I ran optB88-vdW calculations in CP2K for 9 crystals of space group R-3m, and the table collects their band gap, Fermi velocity, volume per atom and density.

| crystal | band gap (eV) | mean Fermi velocity (×10⁵ m/s) | volume per atom (Å³) | density (g/cm³) |
|---|---|---|---|---|
| WMoC2 | 0.00 | 5.99 | 10.5 | 12.0 |
| TaNbC2 | 0.00 | 7.21 | 11.2 | 11.0 |
| Ag | 0.00 | 13.47 | 18.3 | 9.8 |
| ZrMoC2 | 0.00 | 4.86 | 11.6 | 7.6 |
| TiMoC2 | 0.00 | 5.11 | 10.2 | 6.8 |
| NaPb | 0.00 | 7.27 | 30.4 | 6.3 |
| ZrBr | 0.00 | 1.56 | 25.4 | 5.6 |
| AlCd | 0.00 | 12.94 | 20.8 | 5.6 |
| ZrCl | 0.00 | 2.08 | 22.5 | 4.7 |

- Volume per atom ranges from 10.2 Å³ for TiMoC2 up to 30.4 Å³ for NaPb.
- Where the volume per atom is larger, the density is usually lower.
- TaNbC2 does not fit the trend. Compared with TiMoC2, its volume per atom is larger (11.2 Å³ against 10.2 Å³), while its density is higher (11.0 g/cm³ against 6.8 g/cm³).
- I would have expected TaNbC2 to be less dense than TiMoC2, given its larger volume per atom. Its atoms are heavier on average, though (74.47 u against 41.96 u), and with density equal to mean atomic mass over volume per atom, that explains the result.
- Averaged over the 4 crystals that contain carbon, the volume per atom is 10.9 Å³, against 23.5 Å³ for the rest.